In a series of VASP calculations with PBE, the density, formation energy and mean nearest-neighbour distance were determined for 10 crystals of space group I4mm, and the table summarizes the outcome.

```
crystal        density (g/cm³)  formation energy (eV/atom)  mean nearest-neighbour distance (Å)
BaCaTi2O6                4.616                      −3.095                               2.0194
LaSmCuO4                 7.122                      −2.527                               2.1919
Zr2HfSnPb4O12            8.502                      −2.244                               2.1587
ZrNbWN3                 10.237                      −0.830                               2.1718
LaZnNi2Si                6.781                      −0.538                               2.4912
SrGaNi2Si                5.633                      −0.485                               2.5114
VMo2Si5Ge                6.159                      −0.407                               2.5997
AlNiCu                   6.779                      −0.348                               2.4840
BaInNi2Ge                6.581                      −0.317                               2.6176
WSnS5                    3.239                      −0.069                               2.3327
```

The formation energy spans a range from −3.095 eV/atom for BaCaTi2O6 up to −0.069 eV/atom for WSnS5. Crystals with a larger mean nearest-neighbour distance tend to have a higher formation energy as well, although the trend is not strict. One pair that departs from this trend is SrGaNi2Si and WSnS5. Although the mean nearest-neighbour distance of SrGaNi2Si is larger (2.5114 Å compared with 2.3327 Å), its formation energy of −0.485 eV/atom is lower than the −0.069 eV/atom found for WSnS5. A close match in mean nearest-neighbour distance between Zr2HfSnPb4O12 and ZrNbWN3, 2.1587 Å compared with 2.1718 Å, does not carry over to the formation energy, which is −2.244 eV/atom for the former and −0.830 eV/atom for the latter. Splitting the table into the 3 crystals that contain oxygen and the rest, we obtain mean formation energy values of −2.622 eV/atom and −0.428 eV/atom, respectively.